## Table of density, mean nearest-neighbour distance and formation energy for crystals that contain aluminium

The following table covers 9 crystals that contain aluminium and gives their density, mean nearest-neighbour distance and formation energy as calculated with SevenNet-l3i5 in SevenNet 0.13.0.

| crystal | density (g/cm³) | mean nearest-neighbour distance (Å) | formation energy (eV/atom) |
|---|---|---|---|
| LaAl2BiO6 (R32) | 7.5 | 2.0259 | -2.684 |
| Zr3Al3PdRh2 (P-62m) | 7.0 | 2.7071 | -0.838 |
| Y6AlN7 (C2/m) | 5.5 | 2.3190 | -1.523 |
| AlGaIn2As4 (R3m) | 4.9 | 2.5518 | -0.306 |
| Al3Ga2 (C2/m) | 4.2 | 2.8032 | 0.015 |
| MgAl4SnO8 (F-43m) | 4.1 | 1.9866 | -2.559 |
| NbAlO4 (Cmc2_1) | 4.1 | 1.8486 | -2.545 |
| Li4AlGa2InO8 (C2) | 3.8 | 1.8820 | -2.102 |
| Al4Co (R-3m) | 3.7 | 2.5783 | -0.141 |

A higher formation energy usually goes with a larger mean nearest-neighbour distance in this set. The trend fails for NbAlO4 against LaAl2BiO6: NbAlO4 leads in formation energy (-2.545 eV/atom against -2.684 eV/atom), but its mean nearest-neighbour distance is smaller (1.8486 Å against 2.0259 Å).